# Results for films that contain phosphorus: minimum direct gap, electron affinity and ionisation energy

Below are 13 films that contain phosphorus. For each, the minimum direct gap, electron affinity and ionisation energy were calculated with r2SCAN, using VASP. The structures used here come from an earlier relaxation with LDA.

```
crystal            crystal structure                    film  minimum direct gap (eV)  electron affinity (eV)  ionisation energy (eV)
K3P(0001)                   P6_3/mmc                  19.4 Å                      0.8                     1.4                     2.0
In3AsP2(11-20)                  P3m1                   8.3 Å                      1.6                     3.8                     5.3
AlGa4As3P2(11-20)                R3m                   5.9 Å                      0.7                     4.9                     5.4
GaIn2AsP2(010)                  Imm2                  12.2 Å                      1.4                     3.8                     5.2
Ga2In2As3P(11-20)                R3m                   8.2 Å                      1.6                     3.9                     5.3
B5As2P3(110)                       –  8 Å, As at the surface                      1.7                     4.8                     5.4
ZnCdPF(11-20)                  P-6m2                   8.1 Å                      1.8                     3.8                     5.3
Ba2PCl(11-20)                   R-3m                  11.4 Å                      1.0                     2.0                     3.0
NaSnP(11-20)                  P6_3mc                   5.8 Å                      1.3                     3.3                     4.4
In5Sb3P2(110)                      –  11 Å, P at the surface                      0.6                     4.3                     4.9
BP(110)                            –   8 Å, P at the surface                      1.4                     5.1                     5.9
Al2AsP(11-20)                   P3m1                   9.8 Å                      2.1                     3.8                     5.8
Al3As2P(100)                   I-4m2                   9.9 Å                      1.4                     4.6                     5.7
```

Of all entries, BP(110) has the largest electron affinity (5.1 eV). At the other end stands K3P(0001), with 1.4 eV. On the whole, the electron affinity is larger where the ionisation energy is higher. This is a tendency, not a law. Not every pair follows this. Al2AsP(11-20) has an ionisation energy of 5.8 eV, and In5Sb3P2(110) one of 4.9 eV. The electron affinity of Al2AsP(11-20) is smaller, however, at 3.8 eV compared with 4.3 eV.